## Table of minimum direct gap, volume per atom, density and effective electron mass for crystals that contain gallium

Calculations with PBE in Quantum ESPRESSO gave the minimum direct gap, volume per atom, density and effective electron mass of 10 crystals that contain gallium, which are collected in the table below.

```json
[
  {"crystal": "AlGaIn2N4 (I-42m)", "minimum direct gap (eV)": 0.7, "volume per atom (Å³)": 13.423, "density (g/cm³)": 5.913, "electron mass (mₑ)": 0.1},
  {"crystal": "Al2Ga4As3P3 (P3m1)", "minimum direct gap (eV)": 0.8, "volume per atom (Å³)": 22.232, "density (g/cm³)": 4.049, "electron mass (mₑ)": 0.1},
  {"crystal": "LiGaO2 (P4/mmm)", "minimum direct gap (eV)": 0.9, "volume per atom (Å³)": 8.654, "density (g/cm³)": 5.213, "electron mass (mₑ)": 0.2},
  {"crystal": "Al2GaAsN2 (P2_1)", "minimum direct gap (eV)": 2.0, "volume per atom (Å³)": 14.174, "density (g/cm³)": 4.425, "electron mass (mₑ)": 0.2},
  {"crystal": "Cs2Ga2SO3 (R-3m)", "minimum direct gap (eV)": 1.9, "volume per atom (Å³)": 22.900, "density (g/cm³)": 4.399, "electron mass (mₑ)": 0.2},
  {"crystal": "Al2GaInO6 (P-3m1)", "minimum direct gap (eV)": 2.6, "volume per atom (Å³)": 10.510, "density (g/cm³)": 5.285, "electron mass (mₑ)": 0.3},
  {"crystal": "Sc2AlGaN4 (Pm)", "minimum direct gap (eV)": 2.7, "volume per atom (Å³)": 12.741, "density (g/cm³)": 3.953, "electron mass (mₑ)": 0.3},
  {"crystal": "Sc3GaN4 (R-3m)", "minimum direct gap (eV)": 1.6, "volume per atom (Å³)": 11.039, "density (g/cm³)": 4.901, "electron mass (mₑ)": 0.4},
  {"crystal": "GaPO4 (I-4)", "minimum direct gap (eV)": 4.9, "volume per atom (Å³)": 15.532, "density (g/cm³)": 2.934, "electron mass (mₑ)": 0.6},
  {"crystal": "Sc2GaH9 (P-3m1)", "minimum direct gap (eV)": 2.3, "volume per atom (Å³)": 13.215, "density (g/cm³)": 1.767, "electron mass (mₑ)": 1.2}
]
```

For the 3 crystals in the table that contain scandium, the effective electron mass averaged 0.6 mₑ. The remaining crystals averaged 0.2 mₑ. Crystals with a larger effective electron mass tended to have a larger minimum direct gap as well. One exception was Sc3GaN4, whose effective electron mass of 0.4 mₑ was larger than the 0.2 mₑ of Al2GaAsN2, while its minimum direct gap, 1.6 eV, was smaller than that of Al2GaAsN2, 2.0 eV.